### Values of gap between filled and empty levels and outward shift of the neighbours for point defects in crystals that contain oxygen

The table lists 10 point defects in crystals that contain oxygen together with their gap between filled and empty levels and outward shift of the neighbours. All values were calculated with r2SCAN in VASP.

```
crystal,crystal structure,defect,gap between filled and empty levels (eV),mean outward shift of neighbours (Å)
Ge3SnO8,P2,"O vacancy (site 3 of 4), cell of 23 atoms",1.858,-0.1
SiGeO4,I-4,"Ge vacancy, cell of 29 atoms",4.016,-0.3
SiGe3O8,C2,"O vacancy (site 3 of 4), cell of 23 atoms",4.519,-0.3
Mg3Zn5O8,Imm2,"Zn-on-Mg antisite (site 2 of 3), cell of 32 atoms",1.970,0.0
MgZn2O3,P-3m1,"Zn vacancy, cell of 23 atoms",0.000,0.1
Mg2Zn3O5,Cm,"Zn vacancy (site 2 of 3), cell of 29 atoms",0.000,0.2
HfO2,I4_1/amd,"Hf vacancy, cell of 29 atoms",0.994,0.2
LaScAl2O6,Imm2,"Sc vacancy, cell of 39 atoms",0.000,0.2
Mg2SiO4,spinel,"Mg vacancy, cell of 27 atoms",0.000,0.1
Na6BrClO2,Fm-3m,"Br-on-Cl antisite, cell of 40 atoms",2.661,0.0
```

It helps to look at a subset. Among the crystals, 3 contain germanium. Their mean gap between filled and empty levels is 3.464 eV, against 0.804 eV for the remaining ones. On the whole, a larger outward shift of the neighbours goes with a smaller gap between filled and empty levels in this table. A few crystals may not follow this. The tendency does not hold everywhere. Take the Hf vacancy in HfO2 and the Zn vacancy in MgZn2O3. The outward shift of the neighbours of the Hf vacancy in HfO2 is 0.2 Å and that of the Zn vacancy in MgZn2O3 is 0.1 Å, so the Hf vacancy in HfO2 has the larger outward shift of the neighbours. Even so, the gap between filled and empty levels of the Hf vacancy in HfO2 is larger than that of the Zn vacancy in MgZn2O3, 0.994 eV compared with 0.000 eV.